Crystals of space group I-42m: band gaps

The band gaps given here for 6 crystals of space group I-42m came from LDA calculations run in CP2K 2026.2. The crystal structures had been relaxed with PBE before these calculations. The column of mean atomic mass was derived from the chemical formula alone and was not calculated.

\begin{tabular}{lrr}
\hline
crystal & mean atomic mass (u) & band gap (eV) \\
\hline
LaTiAl2O6 & 34 & 0.00 \\
Si3Ge4Sn & 62 & 0.40 \\
MnGa2Se4 & 73 & 0.41 \\
Cu2HgI4 & 119 & 0.48 \\
LaScAl2O6 & 33 & 2.93 \\
LaYAl2O6 & 38 & 3.47 \\
\hline
\end{tabular}

Knowing the band gap of a crystal here gave no clear indication of its mean atomic mass. The 3 crystals that contain lanthanum had a mean band gap of 2.13 eV, the others one of 0.43 eV.